Point defects in crystals that contain germanium, calculated outward shift of the neighbours, maximum shift of a host atom and defect formation energy

The outward shift of the neighbours, maximum shift of a host atom and defect formation energy shown here for 8 point defects in crystals that contain germanium are calculated values. SevenNet 0.13.0 was used, with SevenNet-l3i5 as the method.

| crystal | crystal structure | defect | mean outward shift of neighbours (Å) | max. shift of a host atom (Å) | defect formation energy (eV) |
|---|---|---|---|---|---|
| SiGe3 | P-6m2 | Ge vacancy (site 2 of 3), cell of 31 atoms | -0.589 | 2.109 | 1.5 |
| SiGeSnN4 | P2_1/m | N-on-Ge antisite, cell of 28 atoms | -0.093 | 0.603 | 6.7 |
| Ge5Sn | Cm | Sn vacancy (site 2 of 2), cell of 35 atoms | -0.520 | 0.554 | 1.5 |
| Ti3GeO8 | C2/m | O vacancy (site 1 of 3), cell of 47 atoms | 0.096 | 0.361 | 3.9 |
| Si5Ge3 | P3m1 | Ge vacancy (site 1 of 3), cell of 31 atoms | -0.302 | 0.308 | 2.6 |
| HfGeO4 | Cmmm | Hf vacancy, cell of 47 atoms | 0.141 | 0.234 | 15.2 |
| ZrGe5N8 | R-3m | Zr-on-Ge antisite (4-fold site), cell of 28 atoms | 0.137 | 0.210 | -3.0 |
| Si2GeN4 | Pm | Ge vacancy (site 2 of 2), cell of 27 atoms | 0.093 | 0.161 | 8.6 |

Of all crystals in the table, the Ge vacancy in Si2GeN4 has the smallest maximum shift of a host atom (0.161 Å) and the Ge vacancy in SiGe3 the largest (2.109 Å). When the crystals are compared by maximum shift of a host atom, those with the larger values are mostly found to have a smaller outward shift of the neighbours. This does not hold for every pair. The Hf vacancy in HfGeO4 has a larger maximum shift of a host atom than the Ge vacancy in Si2GeN4 (0.234 Å against 0.161 Å), but a larger outward shift of the neighbours (0.141 Å against 0.093 Å).

The defects are neutral, and their energies refer to atoms exchanged with the pure elements.